**Calculated Fermi velocity, band gap and volume per atom of crystals that contain lithium**

Calculations with LAK in VASP 6.6.1 gave the Fermi velocity, band gap and volume per atom shown here. The table contains 10 crystals that contain lithium.

\begin{tabular}{lrrrr}
\hline
crystal & structure & mean Fermi velocity (×10⁵ m/s) & band gap (eV) & volume per atom (Å³) \\
\hline
Li2AuSn & F-43m & 10.9 & 0.0 & 17.74 \\
LiTiO2 & P4/mmm & 5.1 & 0.0 & 8.85 \\
LiBi & P4/mmm & 13.0 & 0.0 & 25.65 \\
LiNiO2 & P4/mmm & 3.9 & 0.0 & 7.94 \\
LiMg2Tl & Heusler & 7.5 & 0.0 & 21.20 \\
LiCu & CsCl type & 8.4 & 0.0 & 12.95 \\
LiNi & CsCl type & 4.8 & 0.0 & 11.50 \\
Li2GaPt & F-43m & 9.1 & 0.0 & 14.04 \\
LiAl2Pd & Heusler & 11.3 & 0.0 & 14.24 \\
Li2CuGe & F-43m & 9.7 & 0.0 & 13.26 \\
\hline
\end{tabular}

The largest value of the volume per atom is 25.65 Å³, for LiBi. The smallest is 7.94 Å³, for LiNiO2. The volume per atom and the Fermi velocity tend to rise together. Where the volume per atom is larger, the Fermi velocity is mostly higher too. Against the trend, the Fermi velocity of LiMg2Tl is lower than that of Li2CuGe, at 7.5 ×10⁵ m/s against 9.7 ×10⁵ m/s. This holds although the volume per atom of LiMg2Tl is larger, at 21.20 Å³ against 13.26 Å³.